**Lattice parameter a, effective electron mass and minimum direct gap of crystals of space group P-62m that contain selenium from calculation**

Below are 6 crystals of space group P-62m that contain selenium. Their lattice parameter a, effective electron mass and minimum direct gap come from r2SCAN calculations carried out in VASP 6.6.1. Unlike the other columns, the mean atomic mass comes directly from the formula, not from the calculations.

| crystal | a (Å) | mean atomic mass (u) | electron mass (mₑ) | minimum direct gap (eV) |
|---|---|---|---|---|
| K5CuSe3 | 8.7057 | 55 | 0.3 | 0.9 |
| K5LiSe3 | 8.7343 | 49 | 0.3 | 1.9 |
| K5AgSe3 | 8.8835 | 60 | 0.3 | 1.5 |
| K5NaSe3 | 8.9310 | 51 | 0.3 | 1.6 |
| Rb5NaSe3 | 9.2754 | 76 | 0.3 | 1.5 |
| Cs5NaSe3 | 9.6345 | 103 | 0.4 | 1.6 |

The mean atomic mass and the lattice parameter a tend to rise together: a higher mean atomic mass usually means a larger lattice parameter a. K5CuSe3 and K5LiSe3 go against this tendency: K5CuSe3 has the higher mean atomic mass (55 u against 49 u), yet its lattice parameter a, 8.7057 Å, is smaller than that of K5LiSe3, 8.7343 Å. Of the crystals listed, 3 contain sodium. Their mean lattice parameter a is 9.2803 Å, compared with 8.7745 Å for the others.